Table of mean nearest-neighbour distance, bulk modulus and minimum optical phonon frequency for 9 crystals of space group P2/m. The calculations were done in MACE with MACE-MPA-0.

| crystal | mean nearest-neighbour distance (Å) | bulk modulus (GPa) | min. optical phonon at Γ (cm⁻¹) |
|---|---|---|---|
| VFeB8 | 1.80 | 286.5 | 251 |
| Co2PtRuSi8 | 2.33 | 164.8 | 47 |
| TiNbNi2Si4 | 2.41 | 166.7 | 106 |
| Al3In3Ni4 | 2.47 | 104.3 | 58 |
| Co4PdPt2Ru | 2.62 | 215.2 | 47 |
| ZnNi2PdSb4 | 2.64 | 90.5 | 56 |
| RbLaMg4As4 | 2.78 | 48.4 | 60 |
| Al5Hg | 2.82 | 65.2 | 41 |
| Zr2HfSnTe8 | 2.92 | 10.2 | 26 |

On the whole, crystals with a higher bulk modulus have a smaller mean nearest-neighbour distance, though not every pair follows this. Not every pair follows it. For Co4PdPt2Ru the bulk modulus is 215.2 GPa and for Co2PtRuSi8 it is 164.8 GPa, but the mean nearest-neighbour distance of Co4PdPt2Ru (2.62 Å) is larger than that of Co2PtRuSi8 (2.33 Å). VFeB8 comes out with the highest bulk modulus, 286.5 GPa. The lowest bulk modulus belongs to Zr2HfSnTe8, at 10.2 GPa.